Table: net spin moment per atom, density of states near the Fermi level, degree of spin polarisation near the Fermi level and Fermi velocity of crystals that contain chromium

Values of net spin moment per atom, density of states near the Fermi level, degree of spin polarisation near the Fermi level and Fermi velocity were calculated for 10 crystals that contain chromium using PBE in CP2K and are tabulated here. The calculations use geometries relaxed earlier with PBEsol.

```json
[
  {"crystal": "CrAs (NiAs type)", "net moment per atom (μB)": 1.249, "DOS within 0.2 eV of the Fermi level (states/eV per atom)": 0.552, "degree of spin polarisation (%)": 26.4, "mean Fermi velocity (×10⁵ m/s)": 4.470},
  {"crystal": "CrNiSe2 (P-3m1)", "net moment per atom (μB)": 0.544, "DOS within 0.2 eV of the Fermi level (states/eV per atom)": 0.527, "degree of spin polarisation (%)": 54.2, "mean Fermi velocity (×10⁵ m/s)": 3.404},
  {"crystal": "TaCrN2 (I4mm)", "net moment per atom (μB)": 0.512, "DOS within 0.2 eV of the Fermi level (states/eV per atom)": 0.459, "degree of spin polarisation (%)": 17.1, "mean Fermi velocity (×10⁵ m/s)": 4.074},
  {"crystal": "CrNiTe2 (P-3m1)", "net moment per atom (μB)": 0.668, "DOS within 0.2 eV of the Fermi level (states/eV per atom)": 0.619, "degree of spin polarisation (%)": 32.0, "mean Fermi velocity (×10⁵ m/s)": 4.074},
  {"crystal": "ZrCrN2 (P-3m1)", "net moment per atom (μB)": 0.596, "DOS within 0.2 eV of the Fermi level (states/eV per atom)": 0.314, "degree of spin polarisation (%)": 42.3, "mean Fermi velocity (×10⁵ m/s)": 3.718},
  {"crystal": "MnCrTe2 (P-3m1)", "net moment per atom (μB)": 1.837, "DOS within 0.2 eV of the Fermi level (states/eV per atom)": 0.579, "degree of spin polarisation (%)": 12.4, "mean Fermi velocity (×10⁵ m/s)": 3.687},
  {"crystal": "MnCrTeS (P3m1)", "net moment per atom (μB)": 0.237, "DOS within 0.2 eV of the Fermi level (states/eV per atom)": 0.474, "degree of spin polarisation (%)": 78.5, "mean Fermi velocity (×10⁵ m/s)": 2.902},
  {"crystal": "CrWN2 (P-6m2)", "net moment per atom (μB)": 0.363, "DOS within 0.2 eV of the Fermi level (states/eV per atom)": 0.743, "degree of spin polarisation (%)": 55.9, "mean Fermi velocity (×10⁵ m/s)": 2.475},
  {"crystal": "CrN (rock salt)", "net moment per atom (μB)": 1.245, "DOS within 0.2 eV of the Fermi level (states/eV per atom)": 1.065, "degree of spin polarisation (%)": 73.3, "mean Fermi velocity (×10⁵ m/s)": 2.251},
  {"crystal": "ZnCrSe2 (P3m1)", "net moment per atom (μB)": 1.000, "DOS within 0.2 eV of the Fermi level (states/eV per atom)": 0.390, "degree of spin polarisation (%)": 100.0, "mean Fermi velocity (×10⁵ m/s)": 3.017}
]
```

Of the crystals in the table, CrAs has the highest Fermi velocity, at 4.470 ×10⁵ m/s, and CrN has the lowest Fermi velocity, at 2.251 ×10⁵ m/s. As a rule, the Fermi velocity falls as the degree of spin polarisation near the Fermi level rises, although individual crystals deviate. CrNiTe2 is an exception to this: its degree of spin polarisation near the Fermi level is higher than that of MnCrTe2 (32.0 % against 12.4 %), yet its Fermi velocity is higher (4.074 ×10⁵ m/s against 3.687 ×10⁵ m/s).